Computed lattice parameter a and lattice parameter b for crystals of space group P-1 that contain platinum

The table lists the lattice parameter a and lattice parameter b of 12 crystals of space group P-1 that contain platinum, all calculated with PBEsol in VASP.

```
crystal,a (Å),b (Å)
PdPtAs4,4.6938,4.724
HfPt8Mo,4.8335,4.838
AgAuPt3,4.9149,5.583
AlAuPt2F12,4.9635,5.302
AlAgPt2F12,4.9707,5.316
AlCuPt2F12,5.0207,5.331
FeCuPt2F12,5.0676,5.448
PdPtSe2S2,5.5474,5.651
Pd3PtSe4S4,5.5577,5.684
Pt2Te3Se,6.4421,6.472
Pt4Se3S,6.5860,6.674
Pd2PtSnTe4,6.8893,7.003
```

Where the lattice parameter a is larger, the lattice parameter b is usually larger too. The tendency does not hold for AlAgPt2F12 and AgAuPt3. Of the two, AlAgPt2F12 has the larger lattice parameter a (4.9707 Å against 4.9149 Å), while its lattice parameter b is smaller: 5.316 Å against 5.583 Å. Along the series AlCuPt2F12 5.0207 Å, AlAgPt2F12 4.9707 Å, AlAuPt2F12 4.9635 Å, where one element moves down its group, the lattice parameter a falls at each step. On average, the lattice parameter a is 6.0333 Å for the 4 crystals that contain selenium and 5.1692 Å for the rest. At 6.8893 Å, the lattice parameter a of Pd2PtSnTe4 is the largest in the set. That of PdPtAs4, 4.6938 Å, is the smallest.